# Band gap and mean nearest-neighbour distance across crystals of space group P3m1 that contain sulfur

The table lists band gap and mean nearest-neighbour distance for 9 crystals of space group P3m1 that contain sulfur. All values were calculated with PBE+D3(BJ) in Quantum ESPRESSO.

| crystal | band gap (eV) | mean nearest-neighbour distance (Å) |
|---|---|---|
| In8Se7S | 0.275 | 2.6476 |
| Al8Se7S | 1.170 | 2.4343 |
| Ga3InS4 | 1.251 | 2.3943 |
| Ga8Se7S | 0.780 | 2.4503 |
| Sn4Te2Se5S | 0.000 | 2.7590 |
| MgZnCdS3 | 1.776 | 2.4011 |
| In4TeSeS2 | 0.164 | 2.6469 |
| Sn2TeSeS2 | 0.000 | 2.7040 |
| MgCdHgS3 | 0.752 | 2.4917 |

At the top of the mean nearest-neighbour distance range is Sn4Te2Se5S, with 2.7590 Å. At the bottom is Ga3InS4, with 2.3943 Å. The band gap and the mean nearest-neighbour distance tend to move in opposite directions. Crystals with a larger band gap mostly have a smaller mean nearest-neighbour distance. Compare In8Se7S with In4TeSeS2. The band gap of In8Se7S is larger, at 0.275 eV against 0.164 eV. The mean nearest-neighbour distance of In8Se7S is larger, at 2.6476 Å against 2.6469 Å. This breaks the trend.